# Calculated distance to the site's neighbours and change in volume per atom of point defects in crystals that contain tin

This memo covers 8 point defects in crystals that contain tin. Their distance to the site's neighbours and change in volume per atom were calculated with UPET 0.3.1 using PET-OMat-S, and the results are tabulated below.

\begin{tabular}{lrrrr}
\hline
crystal & crystal structure & defect & mean distance to neighbours (Å) & change in volume (\%) \\
\hline
SiGe4SnN8 & C2/m & Sb-doped, cell of 28 atoms & 2.05 & 2.718 \\
Cu2HgSnSe4 & I-42m & 12.5\% Mn & 2.53 & 1.539 \\
SiGe5Sn2 & P3m1 & 25\% Sb & 2.72 & 1.037 \\
SnO2 & P1 & 12.5\% N & 2.10 & 0.794 \\
Si4SnC5 & P3m1 & Bi-doped, cell of 40 atoms & 2.19 & 0.727 \\
Mg2SiSnN4 & I-4 & B-doped, cell of 32 atoms & 1.63 & -1.754 \\
SiSn & R-3m & 25\% Al & 2.62 & -5.707 \\
Si6Ge7Sn & C2 & 16.7\% B & 2.14 & -5.908 \\
\hline
\end{tabular}

The distance to the site's neighbours shows no clear dependence on the change in volume per atom in these results. SiGe5Sn2 with 25% Sb shows the largest distance to the site's neighbours in the table, at 2.72 Å, whilst B-doped Mg2SiSnN4 shows the smallest, at 1.63 Å.